We ran r2SCAN calculations in VASP for 9 crystals of space group P4mm. The table shows the resulting minimum direct gap, mean nearest-neighbour distance, formation energy and density.

| crystal | minimum direct gap (eV) | mean nearest-neighbour distance (Å) | formation energy (eV/atom) | density (g/cm³) |
|---|---|---|---|---|
| LaCu2BiSe2O2 | 0.5 | 2.41 | -1.493 | 7.77 |
| ZnSn2Pb3Se6 | 0.4 | 2.78 | -0.520 | 7.02 |
| LaYCu2Te2O2 | 1.7 | 2.47 | -2.077 | 6.82 |
| NbInAg2O5 | 0.5 | 2.09 | -1.453 | 6.44 |
| BaTiO3 | 2.6 | 2.10 | -3.455 | 5.91 |
| YScGa2N4 | 0.9 | 2.03 | -1.067 | 5.91 |
| YCd2PC | 0.7 | 2.38 | -0.109 | 5.85 |
| SrNbNO2 | 2.2 | 2.05 | -2.584 | 5.38 |
| ZrTiGe2O6 | 2.8 | 1.98 | -2.384 | 4.81 |

ZrTiGe2O6 has the smallest mean nearest-neighbour distance of all entries. ZnSn2Pb3Se6 has the largest mean nearest-neighbour distance. Crystals with a larger mean nearest-neighbour distance tend to have a higher density as well.

Not all crystals follow it. YCd2PC has a larger mean nearest-neighbour distance than NbInAg2O5, 2.38 Å versus 2.09 Å. Its density, however, is lower: 5.85 g/cm³ versus 6.44 g/cm³. LaCu2BiSe2O2 and YCd2PC have almost the same mean nearest-neighbour distance, 2.41 Å and 2.38 Å. Their density differs clearly: 7.77 g/cm³ for LaCu2BiSe2O2, 5.85 g/cm³ for YCd2PC.